**Crystals that contain iron compared by Poisson's ratio and longitudinal speed of sound**

Here we compare 12 crystals that contain iron by their Poisson's ratio and longitudinal speed of sound. All values come from calculations with EAM in LAMMPS.

\begin{tabular}{lrrr}
\hline
crystal & structure & Poisson's ratio & longitudinal speed of sound (km/s) \\
\hline
FeNi3Pt4 & P-4m2 & 0.37 & 4.14 \\
Fe2PdPt & P3m1 & 0.36 & 4.24 \\
Fe2NiPt & Cmmm & 0.37 & 4.30 \\
Fe2Ni2PdPt3 & Cmmm & 0.38 & 4.31 \\
Fe2Ni2PdPt3 & Pmm2 & 0.38 & 4.31 \\
Fe2NiPt5 & I4/mmm & 0.37 & 4.32 \\
FeNi2Pt & Pmm2 & 0.36 & 4.38 \\
Fe2Pd & P-6m2 & 0.36 & 4.57 \\
FeCoNiPd & Pmm2 & 0.36 & 4.89 \\
FeCo2Pd & P-6m2 & 0.36 & 4.90 \\
Fe2Ni8PdPt & P2/m & 0.33 & 4.95 \\
Fe2Co2Ni & Imm2 & 0.36 & 5.00 \\
\hline
\end{tabular}

When we move to crystals whose Poisson's ratio is higher, the longitudinal speed of sound mostly becomes lower. Fe2NiPt5 runs against this tendency: its Poisson's ratio is higher than that of Fe2PdPt (0.37 against 0.36), yet its longitudinal speed of sound is higher (4.32 km/s against 4.24 km/s). The comparison of Fe2Ni2PdPt3 (Cmmm) with FeNi3Pt4 shows the same kind of departure. With 0.38 against 0.37, Fe2Ni2PdPt3 (Cmmm) has the higher Poisson's ratio, but its longitudinal speed of sound of 4.31 km/s is higher than that of FeNi3Pt4, which is 4.14 km/s. The 3 crystals that contain cobalt have a mean longitudinal speed of sound of 4.93 km/s, the others a mean of 4.39 km/s.